## Crystals of space group C2: formation energy and mean nearest-neighbour distance

Below are 9 crystals of space group C2. Their formation energy and mean nearest-neighbour distance were calculated using PBE as implemented in VASP.

```
crystal        formation energy (eV/atom)  mean nearest-neighbour distance (Å)
Rb3NaH4                             -0.13                                2.762
Ta2Nb3N5                            -1.17                                2.230
Cd6Te3Se2S                          -0.36                                2.761
YScN2                               -1.77                                2.298
K4Na4SiGe3As8                       -0.34                                2.774
Ta3Nb3PN5                           -0.95                                2.222
Zr6Hf2C3N5                          -1.51                                2.288
CsCrP2Se7                           -0.42                                2.396
NaGaP2S7                            -0.44                                2.177
```

The mean nearest-neighbour distance generally follows the formation energy: where one is higher, the other is usually larger. The tendency does not hold for NaGaP2S7 against YScN2: the formation energy is higher for NaGaP2S7 (-0.44 eV/atom against -1.77 eV/atom), whereas its mean nearest-neighbour distance is smaller (2.177 Å against 2.298 Å). Of the crystals listed, 4 contain nitrogen. Their mean formation energy is -1.35 eV/atom, compared with -0.34 eV/atom for the rest.